### Volume per atom and formation energy of crystals of space group Pm

This entry holds the volume per atom and formation energy of 17 crystals of space group Pm, as calculated with r2SCAN+D3(BJ) in VASP.

| crystal | volume per atom (Å³) | formation energy (eV/atom) |
|---|---|---|
| ZrHfTaNbSe8 | 23.447 | -1.2162 |
| Ti2TeSe2S | 22.987 | -1.1193 |
| Hf2WMoSe3S5 | 20.849 | -1.0885 |
| ZrSnSe2S2 | 24.707 | -1.0489 |
| Hf2Sn2Se5S3 | 24.829 | -1.0252 |
| VWMo2S8 | 17.841 | -0.8774 |
| TaSnSeS3 | 22.953 | -0.8046 |
| VMo3Te2S6 | 19.868 | -0.7867 |
| Al7GaTe3Se3S2 | 26.311 | -0.6767 |
| Al6Ga2Te3Se5 | 27.145 | -0.6172 |
| Pt2Se3S | 20.439 | -0.4529 |
| Pt4Se7S | 20.708 | -0.4502 |
| ReSeS | 19.178 | -0.3723 |
| W3MoTe6S2 | 24.300 | -0.3432 |
| Sb8TeSe5S6 | 26.515 | -0.3079 |
| WAsBr | 21.203 | -0.0253 |
| W4As4IBr3 | 21.959 | 0.0283 |

Of all entries, Al6Ga2Te3Se5 shows the largest volume per atom (27.145 Å³) and VWMo2S8 the smallest (17.841 Å³). Knowing the formation energy of a crystal here says little about its volume per atom. The 6 crystals that contain tellurium have a mean volume per atom of 24.521 Å³, the others one of 21.647 Å³.